Crystals of space group Pmm2 that contain bismuth: densities

This table holds calculated densities for 13 crystals of space group Pmm2 that contain bismuth. The method is PBE, and the program is VASP. Unlike the other columns, the mean atomic mass is taken from the formula alone.

| crystal | density (g/cm³) | mean atomic mass (u) |
|---|---|---|
| Be3BiSb | 6.0 | 71.56 |
| AlAg6Bi | 9.5 | 110.40 |
| AlInBiP | 5.4 | 95.44 |
| AlCu6Bi | 8.8 | 77.15 |
| Sr2TaBiO6 | 6.3 | 66.12 |
| CuPdSnBi | 9.6 | 124.41 |
| Sc6AlBiN8 | 5.4 | 38.61 |
| GaAg6Bi | 9.7 | 115.74 |
| Sc3Ge2BiTe4Se4 | 5.5 | 93.96 |
| AlBiAsP | 5.1 | 85.46 |
| Ga3Au3Bi2 | 10.1 | 152.25 |
| AlGaBiN | 6.6 | 79.92 |
| NaScBi2As2 | 6.7 | 105.96 |

The density ranges from 5.1 g/cm³ for AlBiAsP up to 10.1 g/cm³ for Ga3Au3Bi2. Crystals with a higher density mostly have a higher mean atomic mass too.

AlCu6Bi and AlInBiP go against this. AlCu6Bi has the higher density, 8.8 g/cm³ to 5.4 g/cm³, while its mean atomic mass of 77.15 u is lower than the 95.44 u of AlInBiP. The atoms of AlInBiP are heavier, yet AlInBiP is the less dense of the two. The reason is volume: each atom takes up 29.3 Å³ in AlInBiP, against 14.6 Å³ in AlCu6Bi. Density is mean atomic mass over volume per atom, so the extra room outweighs the extra mass. Sc6AlBiN8 and Sc3Ge2BiTe4Se4 have nearly the same density, 5.4 g/cm³ and 5.5 g/cm³, but clearly different mean atomic masses: 38.61 u against 93.96 u. If we group by whether the crystals contain gallium, the 3 that do average 8.8 g/cm³ in density, and the others 6.8 g/cm³.